Crystals that contain gallium, with calculated density, mean nearest-neighbour distance and band gap

Calculations with PBE+D4 in CP2K 2026.2 gave the density, mean nearest-neighbour distance and band gap of the 13 crystals that contain gallium listed here. The mean atomic mass listed for each crystal followed from its formula and was not computed. Calculations with PBE+D4 usually underestimate band gaps compared with measurement, so the values here were expected to be too small.

```
crystal,mean atomic mass (u),density (g/cm³),mean nearest-neighbour distance (Å),band gap (eV)
AlGaAg2O4 (Pc),47.1,5.9,1.929,0.525
GaAgO2 (P6_3/mmc),52.4,7.1,2.035,0.603
GaInO2 (P6_3/mmc),54.1,6.9,2.085,0.000
Ga2AsN (P-4m2),57.1,5.7,2.145,0.000
K4LiGaF8 (C2/m),27.5,2.9,2.163,4.670
Al2GaInAsP3 (Pmm2),50.8,3.8,2.393,1.436
GaInP2 (P-4m2),61.6,4.5,2.424,0.897
GaTlP2 (R3m),84.0,5.9,2.425,0.000
GaIn2P3 (P3m1),65.4,4.5,2.453,0.543
Ga2SbP (P-4m2),73.0,5.0,2.465,0.153
Ga3SbAs2 (I-4m2),80.1,5.4,2.506,0.000
AlGa3Sb4 (P-43m),90.4,5.2,2.659,0.336
Al3GaInSb5 (Cm),87.4,4.8,2.677,0.678
```

The density ranged from 2.9 g/cm³ for K4LiGaF8 to 7.1 g/cm³ for GaAgO2. A higher density mostly went together with a smaller band gap. Compared with Ga3SbAs2, GaAgO2 had a higher density, 7.1 g/cm³ against 5.4 g/cm³, but a larger band gap, 0.603 eV against 0.000 eV, contrary to the tendency. A mean density of 6.6 g/cm³ was found for the 3 crystals that contain oxygen, compared with 4.8 g/cm³ for the remainder.